## Surface energy and mean nearest-neighbour distance for a set of films that contain niobium

Below are the surface energy and mean nearest-neighbour distance of 10 films that contain niobium. All values come from PET-MAD-S 1.6+D3(BJ) calculations run in UPET.

```
crystal         crystal structure    film  surface energy (J/m²)  mean nearest-neighbour distance (Å)
NbAs(110)                  I4_1md   8.5 Å                    2.4                               2.5654
NbP(110)                   I4_1md   3.5 Å                    2.5                               2.4708
MgNb2S4(001)                 Pnnm   8.4 Å                    1.8                               2.4096
Ba2LaNbO6(010)               C2/m   6.1 Å                    1.2                               2.1263
NbO2(110)                  I4_1/a  10.3 Å                    1.3                               1.9567
LaNbO4(101)                I4_1/a   9.7 Å                    1.2                               1.9427
NbNO(110)                  I4_1md   4.2 Å                    2.0                               1.8752
NbVBi2O8(100)               I-4m2  11.1 Å                    0.5                               1.8614
NbAlO4(100)                  C2/m  11.7 Å                    1.7                               1.8582
NbVO5(100)                 Pmn2_1   7.4 Å                    0.6                               1.7275
```

With some exceptions, the crystals whose surface energy is higher also show a larger mean nearest-neighbour distance. Against this trend, NbNO(110) has a higher surface energy than Ba2LaNbO6(010) (2.0 J/m² and 1.2 J/m²), but its mean nearest-neighbour distance of 1.8752 Å is smaller than the 2.1263 Å of Ba2LaNbO6(010).